Values: elastic constant C44, elastic constant C11, elastic constant C12 and mean nearest-neighbour distance of 6 crystals of two elements, obtained from PBEsol+D3 calculations run in SIESTA 5.4.2.

| crystal | C44 (GPa) | C11 (GPa) | C12 (GPa) | mean nearest-neighbour distance (Å) |
|---|---|---|---|---|
| InSb (zinc blende) | 27.26 | 63.36 | 36 | 2.819 |
| InSe (P6_3/mmc) | 9.84 | 66.14 | 24 | 2.658 |
| ZnTe (wurtzite) | 17.27 | 92.03 | 49 | 2.605 |
| MgCl2 (CdI2 type) | 7.82 | 75.27 | 19 | 2.507 |
| GaAs (zinc blende) | 54.79 | 110.61 | 52 | 2.452 |
| AlP (zinc blende) | 59.37 | 127.36 | 67 | 2.369 |

Crystals with a higher elastic constant C11 mostly have a smaller mean nearest-neighbour distance. Compare ZnTe and MgCl2: the elastic constant C11 is 92.03 GPa against 75.27 GPa, so higher for ZnTe, but the mean nearest-neighbour distance of ZnTe, 2.605 Å, is larger than the 2.507 Å of MgCl2.